**Crystals that contain rhenium: formation energies**

Using VASP at the PBE+D3(BJ) level, we calculated the formation energies of 13 crystals that contain rhenium. The values are listed below. No calculation was needed for the mean atomic mass, which is obtained from the formula.

```
crystal	formation energy (eV/atom)	mean atomic mass (u)
VReMo2S8 (P-6m2)	-0.85	57.13
TiReSe2S2 (Pm)	-0.72	76.02
ReW3S8 (Pmm2)	-0.80	82.85
Re2SeS3 (Cm)	-0.40	91.26
TiReSe4 (P2_1/m)	-0.68	91.66
ReMo3Se8 (Imm2)	-0.54	92.15
VReTe2S2 (Pm)	-0.42	92.75
Re2W3Se5S5 (Cm)	-0.56	98.61
ReWMo2Se8 (Pmm2)	-0.51	99.48
Re4Se5S3 (Cm)	-0.31	102.99
Re4TeSe5S2 (P3m1)	-0.13	110.95
ReW3Te2Se6 (Pmm2)	-0.30	122.23
ReWTe3Se (Pm)	-0.09	138.64
```

On the whole, the formation energy is higher where the mean atomic mass is higher. Re2W3Se5S5 and Re2SeS3 go against this tendency. The mean atomic mass is higher for Re2W3Se5S5 (98.61 u) than for Re2SeS3 (91.26 u), whereas the formation energy of Re2W3Se5S5, -0.56 eV/atom, is lower than that of Re2SeS3, -0.40 eV/atom. The mean formation energy is -0.23 eV/atom among the 4 crystals that contain tellurium and -0.60 eV/atom among the remainder. ReWTe3Se has the highest formation energy in the table, at -0.09 eV/atom, whereas the lowest formation energy belongs to VReMo2S8, at -0.85 eV/atom.